The table lists the mean nearest-neighbour distance and surface energy of 16 films with (110) faces, calculated with PET-MAD-S 1.6 in UPET.

```
crystal        crystal structure    film  mean nearest-neighbour distance (Å)  surface energy (J/m²)
Ti2CN(110)                P4/mmm   6.4 Å                               2.0821                  1.673
TaNbC2(110)               P4/mmm   8.9 Å                               2.1392                  1.447
VB(110)                rock salt   9.1 Å                               2.1028                  3.978
TiPtSi(110)         half-Heusler   6.3 Å                               2.4662                  2.198
BP(110)              zinc blende   6.4 Å                               1.9114                  2.115
AlAs(110)            zinc blende  16.1 Å                               2.4431                  0.832
LuAu(110)              CsCl type  15.0 Å                               2.9534                  1.317
GaPO4(110)                C222_1   5.0 Å                               1.5884                  0.612
InAuPdPt(110)               Pmm2   7.1 Å                               2.7758                  1.083
AlSb(110)            zinc blende   8.8 Å                               2.6550                  0.661
Al2CuIr(110)              P4/mmm   8.4 Å                               2.5326                  1.676
Ti2N(110)               I4_1/amd   5.8 Å                               1.9828                  3.088
ZrAu2(110)                I4/mmm  12.5 Å                               2.8893                  1.346
Al4CuPt(110)                Cmme   4.4 Å                               2.5368                  1.270
HgSe(110)            zinc blende   6.6 Å                               2.6277                  0.245
Ag2O3(110)                  Fdd2   8.1 Å                               1.8852                  0.821
```

The largest mean nearest-neighbour distance belongs to LuAu(110) at 2.9534 Å, the smallest mean nearest-neighbour distance to GaPO4(110) at 1.5884 Å. Across these crystals, surface energy and mean nearest-neighbour distance do not follow each other in any clear way.